For 16 films with (111) faces, the mean nearest-neighbour distance and work function were calculated with PBE, using Quantum ESPRESSO, and the results are collected in the following table.

```json
[
  {"crystal": "VCo2Si3(111)", "crystal structure": "–", "film": "12 Å, V at the surface", "mean nearest-neighbour distance (Å)": 2.32, "work function (eV)": 3.3},
  {"crystal": "NbW3(111)", "crystal structure": "–", "film": "7 Å, Nb at the surface", "mean nearest-neighbour distance (Å)": 2.66, "work function (eV)": 3.4},
  {"crystal": "LaIn3(111)", "crystal structure": "Cu3Au type", "film": "11.1 Å", "mean nearest-neighbour distance (Å)": 3.32, "work function (eV)": 3.6},
  {"crystal": "Al3CdPd2(111)", "crystal structure": "–", "film": "14 Å, Cd at the surface", "mean nearest-neighbour distance (Å)": 2.58, "work function (eV)": 3.7},
  {"crystal": "Al3Sb2(111)", "crystal structure": "–", "film": "12 Å, Sb at the surface", "mean nearest-neighbour distance (Å)": 2.86, "work function (eV)": 4.1},
  {"crystal": "Al(111)", "crystal structure": "fcc", "film": "11.7 Å", "mean nearest-neighbour distance (Å)": 2.85, "work function (eV)": 4.1},
  {"crystal": "InMo6(111)", "crystal structure": "–", "film": "13 Å, In at the surface", "mean nearest-neighbour distance (Å)": 2.67, "work function (eV)": 4.4},
  {"crystal": "Ti(111)", "crystal structure": "fcc", "film": "19.0 Å", "mean nearest-neighbour distance (Å)": 2.84, "work function (eV)": 4.5},
  {"crystal": "NiSi2(111)", "crystal structure": "fluorite", "film": "12.6 Å", "mean nearest-neighbour distance (Å)": 2.34, "work function (eV)": 4.6},
  {"crystal": "Fe3Pd(111)", "crystal structure": "Cu3Au type", "film": "8.6 Å", "mean nearest-neighbour distance (Å)": 2.59, "work function (eV)": 4.7},
  {"crystal": "AuMo6(111)", "crystal structure": "–", "film": "13 Å, Au at the surface", "mean nearest-neighbour distance (Å)": 2.67, "work function (eV)": 4.7},
  {"crystal": "Cu3Pd(111)", "crystal structure": "Cu3Au type", "film": "8.6 Å", "mean nearest-neighbour distance (Å)": 2.60, "work function (eV)": 4.8},
  {"crystal": "FeSi2(111)", "crystal structure": "fluorite", "film": "15.6 Å", "mean nearest-neighbour distance (Å)": 2.31, "work function (eV)": 4.9},
  {"crystal": "Cu3Pt(111)", "crystal structure": "Cu3Au type", "film": "6.5 Å", "mean nearest-neighbour distance (Å)": 2.60, "work function (eV)": 5.1},
  {"crystal": "NbIr3(111)", "crystal structure": "–", "film": "9 Å, Ir at the surface", "mean nearest-neighbour distance (Å)": 2.67, "work function (eV)": 5.2},
  {"crystal": "Pt(111)", "crystal structure": "fcc", "film": "6.9 Å", "mean nearest-neighbour distance (Å)": 2.81, "work function (eV)": 5.8}
]
```

For the crystals listed here, the work function cannot be predicted from the mean nearest-neighbour distance in any clear way.